### Films with (11-20) faces that contain phosphorus, band gap and mean nearest-neighbour distance

The following 17 films with (11-20) faces that contain phosphorus are listed with their band gap and mean nearest-neighbour distance, as calculated in VASP 6.6.1 with LDA.

| crystal | crystal structure | film | band gap (eV) | mean nearest-neighbour distance (Å) |
|---|---|---|---|---|
| Al2Ga2In2As5P(11-20) | – | 8 Å, P at the surface | 1.0 | 2.4261 |
| Ga2SbP(11-20) | R3m | 4.0 Å | 1.4 | 2.3560 |
| AlGa4As3P2(11-20) | R3m | 3.9 Å | 1.6 | 2.3269 |
| In3AsP2(11-20) | P3m1 | 8.3 Å | 1.1 | 2.5206 |
| GaAlP2(11-20) | P3m1 | 11.5 Å | 1.4 | 2.3163 |
| B2PN(11-20) | R3m | 4.3 Å | 0.0 | 1.5997 |
| Al2AsP(11-20) | R3m | 9.9 Å | 0.8 | 2.3560 |
| InBP2(11-20) | R3m | 3.6 Å | 1.1 | 2.0224 |
| Al3GaAsP3(11-20) | R3m | 5.8 Å | 0.3 | 2.3396 |
| AlIn4As2P3(11-20) | R3m | 6.2 Å | 0.4 | 2.4829 |
| AlInAsP(11-20) | R3m | 4.1 Å | 1.7 | 2.3706 |
| GaBP2(11-20) | R3m | 7.0 Å | 0.7 | 2.0200 |
| AlGa2P3(11-20) | P3m1 | 5.7 Å | 0.3 | 2.3200 |
| Al5SbAs3P(11-20) | R3m | 8.1 Å | 0.9 | 2.4196 |
| B3SbAsP(11-20) | P3m1 | 5.1 Å | 0.0 | 1.9896 |
| AlGaPN(11-20) | P3m1 | 8.6 Å | 1.2 | 2.0157 |
| NaSnP(11-20) | P6_3mc | 3.8 Å | 0.7 | 2.5662 |

In this table, band gap does not follow mean nearest-neighbour distance in any clear way. The 4 crystals that contain boron have a mean band gap of 0.5 eV, the others one of 1.0 eV.